## Calculated estimated Vickers hardness, mean nearest-neighbour distance, longitudinal speed of sound and density of crystals of space group Pm

The table lists the estimated Vickers hardness, mean nearest-neighbour distance, longitudinal speed of sound and density of 17 crystals of space group Pm, calculated with PET-OMAD-S in UPET 0.3.1.

| crystal | estimated Vickers hardness (GPa) | mean nearest-neighbour distance (Å) | longitudinal speed of sound (km/s) | density (g/cm³) |
|---|---|---|---|---|
| AlGaIn3Sb5 | 3.5 | 2.72 | 3.8 | 5.4 |
| Al2GaInSb4 | 4.0 | 2.67 | 4.1 | 5.0 |
| Al3InSb3As | 4.0 | 2.59 | 4.3 | 4.6 |
| In2AsP | 4.2 | 2.57 | 4.3 | 5.2 |
| Al3GaSb3P | 4.3 | 2.52 | 4.7 | 4.3 |
| GaIn3As3N | 4.5 | 2.32 | 4.3 | 5.8 |
| Si5Sn3 | 4.7 | 2.44 | 5.0 | 4.1 |
| Al3GaSb2AsP | 4.8 | 2.47 | 5.0 | 4.2 |
| Al8Sb3As2P3 | 5.1 | 2.44 | 5.6 | 3.6 |
| Al4AsP3 | 5.3 | 2.34 | 6.7 | 2.6 |
| Ga5InAs4P2 | 5.4 | 2.42 | 4.8 | 5.0 |
| Al2In3AsP2N2 | 5.5 | 2.19 | 5.3 | 4.8 |
| Ga2InBAs4 | 5.9 | 2.29 | 4.7 | 5.5 |
| Al3GaAs2P2 | 5.9 | 2.39 | 6.0 | 3.5 |
| Ga7BP8 | 8.0 | 2.23 | 6.2 | 4.1 |
| Si7GeC8 | 25.8 | 1.89 | 11.0 | 3.6 |
| Al2GaB5N8 | 26.0 | 1.62 | 11.3 | 3.9 |

Crystals with a higher longitudinal speed of sound tend to have a higher estimated Vickers hardness as well. Al8Sb3As2P3 runs against this trend: its longitudinal speed of sound is higher than that of Ga2InBAs4 (5.6 km/s against 4.7 km/s), yet its estimated Vickers hardness is lower (5.1 GPa against 5.9 GPa). Values of longitudinal speed of sound range from 3.8 km/s for AlGaIn3Sb5 to 11.3 km/s for Al2GaB5N8. These results do not establish that every crystal listed can be made. Some exist only as computed structures.